For 9 crystals that contain silicon, the table gives the mean nearest-neighbour distance and formation energy as we calculate them with r2SCAN, using VASP 6.6.1.

```
crystal,structure,mean nearest-neighbour distance (Å),formation energy (eV/atom)
Si7Sn9,P3m1,2.581,0.1995
Si3Sn,C2/m,2.405,0.0983
Pd8SiPb3,P-6m2,2.628,-0.2747
TiSi,Cmmm,2.629,-0.5285
PdPt3Si2Ge2,Pm,2.452,-0.5617
Zr3Ta5Si8,Pm,2.530,-0.6200
HfFeNiSi2,Cccm,2.344,-0.6226
SiPb6O8,F-43m,2.003,-1.6376
W2SiGeO8,C2/m,1.837,-2.1298
```

The mean nearest-neighbour distance is largest for TiSi, at 2.629 Å, and smallest for W2SiGeO8, at 1.837 Å. Sorting the rows by mean nearest-neighbour distance shows that the formation energy mostly grows along with it, so a larger mean nearest-neighbour distance tends to mean a higher formation energy. The tendency does not hold for TiSi and Si7Sn9. Although TiSi has the larger mean nearest-neighbour distance of the two, 2.629 Å against 2.581 Å, its formation energy of -0.5285 eV/atom is lower than the 0.1995 eV/atom of Si7Sn9. Whether all of these crystals can be made lies outside what such calculations show, and some are known only on paper.